**Calculated work function and density of states near the Fermi level for films that contain silicon**

We calculated the work function and density of states near the Fermi level of 10 films that contain silicon with rVV10, using VASP, and collected the results in the table below. Prior to these calculations, the structures were relaxed with PBEsol.

```
crystal           crystal structure                     film  work function (eV)  DOS within 0.2 eV of the Fermi level (states/eV per atom)
SiGeC(010)                     Imm2                    6.8 Å                 4.8                                                      0.160
CoNiSi4(101)                 P4/mmm                   12.3 Å                 5.0                                                      0.257
NiSi(001)                      Pmmn                   18.7 Å                 4.7                                                      0.360
TiVSi4(010)                    Amm2                    6.9 Å                 4.7                                                      0.537
TaSiAs(100)                  P4/nmm                    7.0 Å                 4.7                                                      0.626
ZrTiSi4(010)                   Amm2                    7.2 Å                 4.5                                                      0.676
Mn2CdSi(110)                 P4/mmm                    7.7 Å                 4.6                                                      0.727
Ti2AlPt2Si3(010)                  –  11 Å, Al at the surface                 4.3                                                      0.750
VSi2(0001)                   P6_422                    8.4 Å                 4.3                                                      0.970
MoSi2(001)                   I4/mmm                    3.9 Å                 4.5                                                      1.264
```

In general, a higher density of states near the Fermi level went together with a smaller work function, although not in every case. Against this tendency, the density of states near the Fermi level of MoSi2(001) (1.264 states/eV per atom) exceeded that of Ti2AlPt2Si3(010) (0.750 states/eV per atom), while the work function of MoSi2(001), at 4.5 eV, was larger than that of Ti2AlPt2Si3(010), at 4.3 eV.